This table collects the density, volume per atom and formation energy of 10 crystals of space group Pm. The values come from PBE calculations carried out in GPAW 26.7.0. The column of mean atomic mass derives from composition alone. Measured volumes are usually slightly smaller than those from PBE, so the calculated densities are slightly too low.

| crystal | density (g/cm³) | mean atomic mass (u) | volume per atom (Å³) | formation energy (eV/atom) |
|---|---|---|---|---|
| Co2Ni2SiGe3 | 7.60 | 60.2 | 13.14 | -0.33 |
| TiNi3Si3Ge | 5.82 | 47.6 | 13.58 | -0.34 |
| NiPdPt4Si3 | 13.33 | 114.4 | 14.25 | -0.62 |
| ZrV3Si4 | 5.11 | 44.5 | 14.48 | -0.47 |
| Co2Pt2SiGe3 | 10.61 | 94.3 | 14.75 | -0.39 |
| Ta2PtWSi3Ge | 11.98 | 112.2 | 15.55 | -0.14 |
| Cu2AgAu2PdSn2 | 11.50 | 121.6 | 17.55 | -0.12 |
| In2AsP | 5.01 | 83.9 | 27.82 | -0.25 |
| InGeSnSb3Te8 | 6.41 | 120.9 | 31.30 | -0.06 |
| Zn2Hg2Te3Se | 6.58 | 124.2 | 31.33 | -0.34 |

Crystals with a higher mean atomic mass tend to have a larger volume per atom as well. NiPdPt4Si3 and In2AsP depart from this. NiPdPt4Si3 has the higher mean atomic mass (114.4 u against 83.9 u), yet its volume per atom is smaller (14.25 Å³ against 27.82 Å³). The 6 crystals that contain silicon have a mean volume per atom of 14.29 Å³, against 27.00 Å³ for the others. No crystal in the table exceeds the volume per atom of Zn2Hg2Te3Se, which is 31.33 Å³. None falls below that of Co2Ni2SiGe3, which is 13.14 Å³. Cu2AgAu2PdSn2 and InGeSnSb3Te8 are close in mean atomic mass, at 121.6 u and 120.9 u, yet well apart in volume per atom, at 17.55 Å³ and 31.30 Å³.